This table collects our WC results for the minimum direct gap, electron affinity and ionisation energy of 7 films with (11-20) faces that contain sulfur. We run all calculations in GPAW 26.7.0. All structures have already been relaxed with PBE, and we use them as they are.

```
crystal           crystal structure    film  minimum direct gap (eV)  electron affinity (eV)  ionisation energy (eV)
In2CS(11-20)                    R3m  11.5 Å                     0.33                     4.4                     4.7
KBiS2(11-20)                   R-3m   6.2 Å                     0.88                     3.3                     4.2
GaAuTeS(11-20)                  R3m   8.5 Å                     1.11                     4.2                     5.3
SnPb2SeS2(11-20)               P3m1   8.5 Å                     1.17                     3.3                     4.4
Cd2SeS(11-20)                   R3m   6.4 Å                     1.54                     4.3                     5.8
Cd2HgSeS2(11-20)               P3m1   4.3 Å                     1.68                     4.1                     5.8
ZnS(11-20)                 wurtzite   5.8 Å                     2.72                     3.6                     6.3
```

ZnS(11-20) has the largest minimum direct gap in the table, 2.72 eV, and In2CS(11-20) has the smallest minimum direct gap, 0.33 eV. The ionisation energy tends to rise with the minimum direct gap: where the minimum direct gap is larger, the ionisation energy is mostly higher too. The tendency does not hold for KBiS2(11-20) and In2CS(11-20). Although KBiS2(11-20) has the larger minimum direct gap of the two, 0.88 eV against 0.33 eV, its ionisation energy of 4.2 eV is lower than the 4.7 eV of In2CS(11-20).